Calculated volume per atom, formation energy and net spin moment per atom for crystals that contain cobalt

Below are the volume per atom, formation energy and net spin moment per atom of 8 crystals that contain cobalt. They were calculated with VASP 6.6.1, using PBE. Mean atomic masses were taken from the formulas and did not come from the calculations.

| crystal | structure | volume per atom (Å³) | formation energy (eV/atom) | mean atomic mass (u) | net moment per atom (μB) |
|---|---|---|---|---|---|
| Fe5Co4Pd | P4/mmm | 12.0 | -0.043 | 62.14 | 2.123 |
| Cr4Co2B | Fd-3m | 10.8 | 0.077 | 48.09 | 0.196 |
| Ti4Al7Co | Pmmm | 15.4 | -0.406 | 36.61 | 0.112 |
| NbV2Co4B7 | Cmcm | 8.8 | -0.539 | 36.16 | 0.062 |
| TaCo2As | I4_1/amd | 13.5 | -0.216 | 93.43 | 0.000 |
| CoPd2As | Pnma | 14.6 | -0.126 | 86.67 | 0.000 |
| Lu2Fe2CoSi5 | Ibam | 14.4 | -0.698 | 66.10 | 0.000 |
| LuCoGe3 | Cmmm | 17.8 | -0.474 | 90.36 | 0.000 |

A higher mean atomic mass generally went together with a smaller net spin moment per atom. Against this tendency, the net spin moment per atom of Fe5Co4Pd (2.123 μB) was larger than that of NbV2Co4B7 (0.062 μB), even though its mean atomic mass was higher (62.14 u against 36.16 u).